**Computed density, volume per atom and minimum direct gap for crystals of space group P3m1**

Here we summarize PBEsol calculations in Quantum ESPRESSO of the density, volume per atom and minimum direct gap for 11 crystals of space group P3m1. The column with the mean atomic mass needs no calculation, since it follows from the formula.

| crystal | density (g/cm³) | volume per atom (Å³) | minimum direct gap (eV) | mean atomic mass (u) |
|---|---|---|---|---|
| Cd3Se2S | 5.39 | 27.1 | 0.50 | 87.9 |
| MgCdTeSe | 4.67 | 30.5 | 0.76 | 85.8 |
| Mg3Zn2CdSe6 | 4.34 | 25.2 | 1.21 | 65.8 |
| MgZn2Se3 | 4.62 | 23.5 | 1.43 | 65.3 |
| SiGe5 | 4.87 | 22.2 | 0.31 | 65.2 |
| La3YO6 | 6.52 | 15.3 | 3.90 | 60.2 |
| La3ScO6 | 6.27 | 14.8 | 3.48 | 55.8 |
| AlGa3AsP3 | 4.03 | 20.8 | 1.01 | 50.5 |
| Ga3InN4 | 6.39 | 12.3 | 0.69 | 47.5 |
| GaB2As2P | 4.83 | 15.6 | 1.28 | 45.4 |
| LiAlS2 | 2.09 | 19.5 | 1.49 | 24.5 |

The volume per atom is largest for MgCdTeSe, with 30.5 Å³, and smallest for Ga3InN4, with 12.3 Å³. The mean atomic mass and the volume per atom tend to move in the same direction here, so crystals with a higher mean atomic mass generally have a larger volume per atom. Compare La3ScO6 and LiAlS2. The mean atomic mass is higher for La3ScO6 (55.8 u against 24.5 u), but the volume per atom of La3ScO6 is smaller (14.8 Å³ against 19.5 Å³), contrary to the trend. The mean volume per atom is 27.6 Å³ for the 3 crystals that contain cadmium and 18.0 Å³ for all others. Keep in mind that such calculations say nothing about whether every one of these crystals can be made, and some are known only from theory.